A look at magnesium vacancies through their outward shift of the neighbours, maximum atomic spin moment and maximum gap near the Fermi level

Using the unnamed code and the r2SCAN method, we computed the outward shift of the neighbours, maximum atomic spin moment and maximum gap near the Fermi level for 9 magnesium vacancies, and the table gathers them in one place.

| crystal | crystal structure | defect | mean outward shift of neighbours (Å) | max. spin moment of an atom (μB) | max. gap near the Fermi level (eV) |
|---|---|---|---|---|---|
| MgCdSiSnO6 | R3 | Mg vacancy, cell of 69 atoms | 0.12 | 0.1 | 3.0 |
| Sr2MgWO6 | I4/m | Mg vacancy, cell of 39 atoms | 0.06 | 0.2 | 3.4 |
| RbMgF3 | cubic perovskite | Mg vacancy, cell of 39 atoms | 0.13 | 0.2 | 8.4 |
| MgZnO2 | P-4m2 | Mg vacancy, cell of 63 atoms | 0.21 | 0.3 | 2.3 |
| Mg2HfGeO6 | R3 | Mg vacancy (site 2 of 2), cell of 39 atoms | 0.11 | 0.3 | 4.5 |
| Mg3BN3 | P4/mmm | Mg vacancy (5-fold site), cell of 55 atoms | 0.17 | 0.4 | 1.2 |
| MgIn2O4 | spinel | Mg vacancy, cell of 27 atoms | 0.18 | 0.5 | 2.0 |
| Mg2ZnCdO4 | Cm | Mg vacancy (site 2 of 2), cell of 31 atoms | 0.41 | 0.5 | 1.3 |
| MgGaInO4 | R3m | Mg vacancy, cell of 27 atoms | 0.15 | 0.5 | 2.0 |

The maximum gap near the Fermi level and the maximum atomic spin moment are broadly linked in an inverse way, in that crystals with a larger maximum gap near the Fermi level mostly show a smaller maximum atomic spin moment. Compare the Mg vacancy in Mg2HfGeO6 and the Mg vacancy in MgCdSiSnO6: the maximum gap near the Fermi level is larger for the Mg vacancy in Mg2HfGeO6 (4.5 eV, against 3.0 eV), while the maximum atomic spin moment is larger (0.3 μB, against 0.1 μB). Of all the crystals in the table, the Mg vacancy in RbMgF3 has the largest maximum gap near the Fermi level, at 8.4 eV, and the Mg vacancy in Mg3BN3 has the smallest, at 1.2 eV.